Table of surface energy and mean nearest-neighbour distance for films that contain cobalt

The following 8 films that contain cobalt are shown with surface energy and mean nearest-neighbour distance. The calculations used PET-MAD-S 1.6 and were run in UPET.

```
crystal          crystal structure   film  surface energy (J/m²)  mean nearest-neighbour distance (Å)
Co2C(100)                     Pnnm  4.3 Å                  2.765                                 1.84
NbCoO4(110)                   C2/m  3.6 Å                  0.806                                 1.85
CoSbO4(110)                   Imma  4.2 Å                  1.179                                 1.88
Co2NiSi6(10-10)              P-3m1  6.5 Å                  2.005                                 2.27
CoAs(010)                     Pnma  3.4 Å                  0.747                                 2.29
CoPdSi2(001)                  P2_1  4.6 Å                  1.135                                 2.33
Al3CoNi2(10-10)              P-3m1  3.5 Å                  2.369                                 2.34
Co3Si(0001)               P6_3/mmc  7.8 Å                  2.420                                 2.38
```

Of these crystals, Co3Si(0001) has the largest mean nearest-neighbour distance, at 2.38 Å. Co2C(100) has the smallest mean nearest-neighbour distance, at 1.84 Å. In this table, the mean nearest-neighbour distance does not clearly track the surface energy. Co2C(100) and NbCoO4(110) have nearly the same mean nearest-neighbour distance, 1.84 Å and 1.85 Å. Their surface energy differs clearly, 2.765 J/m² against 0.806 J/m².